For 7 crystals of three elements, the table lists volume per atom, shear modulus and elastic constant C13 as calculated at the LDA level in GPAW.

| crystal | volume per atom (Å³) | shear modulus (GPa) | C13 (GPa) |
|---|---|---|---|
| AlInO3 (R32) | 10.30 | 95.8 | 134.4 |
| ScGaN2 (R-3m) | 10.05 | 133.7 | 124.9 |
| Al3SbAs2 (I-4m2) | 24.28 | 36.6 | 51.9 |
| ZnCdTe2 (P-4m2) | 29.52 | 20.2 | 43.1 |
| Mg3ZnSe4 (P4/mmm) | 19.13 | 47.4 | 40.9 |
| RbScSe2 (R-3m) | 25.58 | 29.3 | 30.1 |
| HfPI (P3m1) | 25.21 | 25.9 | 8.7 |

- Of all entries, ZnCdTe2 shows the largest volume per atom (29.52 Å³) and ScGaN2 the smallest (10.05 Å³).
- I see a general tendency for the shear modulus to decrease as the volume per atom increases.
- The tendency does not hold for RbScSe2 and HfPI. Although RbScSe2 has the larger volume per atom, 25.58 Å³ compared with 25.21 Å³, its shear modulus of 29.3 GPa is higher than the 25.9 GPa of HfPI.